## Fermi velocity, density and lattice parameter a for a set of crystals of the CsCl type

The table lists Fermi velocity, density and lattice parameter a for 6 crystals of the CsCl type, calculated with MS-B86bl in VASP 6.6.1. The mean atomic mass is taken from the formula, not computed.

```
crystal	mean Fermi velocity (×10⁵ m/s)	density (g/cm³)	mean atomic mass (u)	a (Å)
CoSi	2.74	6.8	43.51	2.7702
VCo	3.04	7.6	54.94	2.8897
CuPd	3.08	10.7	84.98	2.9738
MnCo	3.72	8.3	56.94	2.8386
PbSe	4.62	8.9	143.09	3.7609
ZrCo	5.26	7.6	75.08	3.2035
```

Sorting by density roughly sorts by mean atomic mass as well, with higher mean atomic masses mostly among crystals of higher density. An exception: CuPd has a higher density than PbSe (10.7 g/cm³ against 8.9 g/cm³), yet its mean atomic mass is lower (84.98 u against 143.09 u). PbSe has the heavier atoms but is still the less dense of the two, because its atoms take up more room: 26.60 Å³ per atom against 13.15 Å³ for CuPd. The density is highest for CuPd (10.7 g/cm³) and lowest for CoSi (6.8 g/cm³).